## The minimum direct gap, effective hole mass and effective electron mass of crystals of space group I-4

This table collects calculated minimum direct gap, effective hole mass and effective electron mass for 6 crystals of space group I-4. The calculations were carried out in VASP 6.6.1 with HLE17. The geometries come from an earlier relaxation with r2SCAN. It should be said that the mean atomic mass is taken from the formula and is not an output of the calculations.

| crystal | minimum direct gap (eV) | hole mass (mₑ) | mean atomic mass (u) | electron mass (mₑ) |
|---|---|---|---|---|
| Li2GaInS4 | 3.348 | 1.0 | 40.83 | 0.6 |
| K2GaInS4 | 2.885 | 1.2 | 48.87 | 0.6 |
| Na2GaInS4 | 3.050 | 1.0 | 44.85 | 0.4 |
| Ga2CuAuS4 | 1.247 | 0.6 | 66.03 | 0.2 |
| In2CuAuS4 | 0.586 | 0.4 | 77.30 | 0.1 |
| GaInAu2S4 | 0.546 | 0.3 | 88.34 | 0.1 |

There is a general tendency for the effective electron mass to be larger where the effective hole mass is larger. The series Li2GaInS4 0.6 mₑ, Na2GaInS4 0.4 mₑ, K2GaInS4 0.6 mₑ replaces one element by the next one down the same group, and the effective electron mass shows no steady trend.